We calculated the density of states near the Fermi level and maximum shift of a host atom of 8 point defects in crystals that contain lead with PBE, using VASP, and collect the results here.

\begin{tabular}{lrrrr}
\hline
crystal & crystal structure & defect & DOS within 0.4 eV of the Fermi level (states/eV per atom) & max. shift of a host atom (Å) \\
\hline
AgPb & CsCl type & Ag vacancy, cell of 31 atoms & 0.40 & 0.04 \\
Pd2PbAs2 & P4/nmm & Pb vacancy, cell of 29 atoms & 0.48 & 0.10 \\
Li2InPb & P4/mmm & B interstitial, cell of 33 atoms & 0.34 & 0.54 \\
Re2PbO6 & R-3m & O interstitial, cell of 28 atoms & 0.30 & 0.60 \\
Ba5Al5Pb & P-6m2 & Ba vacancy (14-fold site), cell of 32 atoms & 0.53 & 0.63 \\
Sr2GaIn2Pb & P3m1 & Pb vacancy, cell of 23 atoms & 0.53 & 0.64 \\
Au4PbBi & F-43m & Pb interstitial, cell of 25 atoms & 0.30 & 1.50 \\
GePb & zinc blende & Pb vacancy, cell of 31 atoms & 0.33 & 3.14 \\
\hline
\end{tabular}

The maximum shift of a host atom spans from 0.04 Å for the Ag vacancy in AgPb to 3.14 Å for the Pb vacancy in GePb. Sorting the crystals by density of states near the Fermi level does not put them in any recognizable order of maximum shift of a host atom.